Listed below are the maximum atomic spin moment and band gap on the k-point mesh of 8 crystals of space group P2_1/c. The numbers come from calculations with r2SCAN as the method and VASP as the code. Structural relaxation was not part of these runs. It had been done before, with PBE+U. Gaps under 0.1 eV are given as zero. The mean atomic mass is given for reference and is obtained from the formula alone.

| crystal | max. spin moment of an atom (μB) | mean atomic mass (u) | gap on the k-point mesh (eV) |
|---|---|---|---|
| CoAu2F8 | 2.77 | 55.0 | 0.9 |
| FeAgF4 | 4.24 | 40.0 | 1.1 |
| MnCu2F6 | 4.45 | 32.9 | 0.0 |
| Ca2FeMoO6 | 3.71 | 32.8 | 0.1 |
| Mg2MnRuO6 | 3.56 | 30.1 | 0.0 |
| K2MnCrF8 | 3.75 | 28.1 | 1.0 |
| V2CoP2O10 | 2.67 | 25.5 | 0.8 |
| Li2FeS2O8 | 3.68 | 20.1 | 1.2 |

Splitting the table into the 3 crystals that contain manganese and the rest gives mean band gap on the k-point mesh values of 0.3 eV and 0.8 eV. For this set of crystals, knowing the mean atomic mass says little about the band gap on the k-point mesh.